What the table holds is the mean nearest-neighbour distance, density of states near the Fermi level and work function of 11 films that contain lead, and every value comes from an r2SCAN calculation run in the unnamed code.

| crystal | crystal structure | film | mean nearest-neighbour distance (Å) | DOS within 0.2 eV of the Fermi level (states/eV per atom) | work function (eV) |
|---|---|---|---|---|---|
| ThPb3(111) | – | 11 Å, Pb at the surface | 3.2831 | 0.7 | 3.66 |
| Hf5Sn6Pb4(0001) | – | 13 Å, Pb at the surface | 2.9453 | 0.6 | 3.97 |
| Ti5Pb2Sb8(101) | – | 11 Å, Pb at the surface | 2.7892 | 0.6 | 3.99 |
| YPb3(111) | Cu3Au type | 14.1 Å | 3.2415 | 0.6 | 3.72 |
| RhPb(10-10) | P6/mmm | 16.4 Å | 2.7481 | 0.5 | 4.07 |
| PbBi(110) | P4/mmm | 5.0 Å | 3.2053 | 0.4 | 3.59 |
| SiSn2Pb(010) | P2_1/m | 4.4 Å | 2.7725 | 0.4 | 4.17 |
| Ge4Sn3Pb(100) | – | 11 Å, Pb at the surface | 2.7048 | 0.4 | 3.96 |
| NaPb3(111) | Cu3Au type | 8.4 Å | 3.3727 | 0.3 | 3.73 |
| Si3Sn2Pb3(11-20) | P3m1 | 6.6 Å | 2.6674 | 0.3 | 4.34 |
| Pb5Se2O8(010) | – | 15 Å, Se at the surface | 2.1919 | 0.1 | 5.50 |

Most of the time, the crystal with the larger mean nearest-neighbour distance is the one with the smaller work function. One exception is NaPb3(111) against PbBi(110): NaPb3(111) has the larger mean nearest-neighbour distance (3.3727 Å against 3.2053 Å), yet its work function is larger, 3.73 eV against 3.59 eV. If we look down the work function column, Pb5Se2O8(010) has the largest work function, 5.50 eV, while PbBi(110) has the smallest work function, 3.59 eV.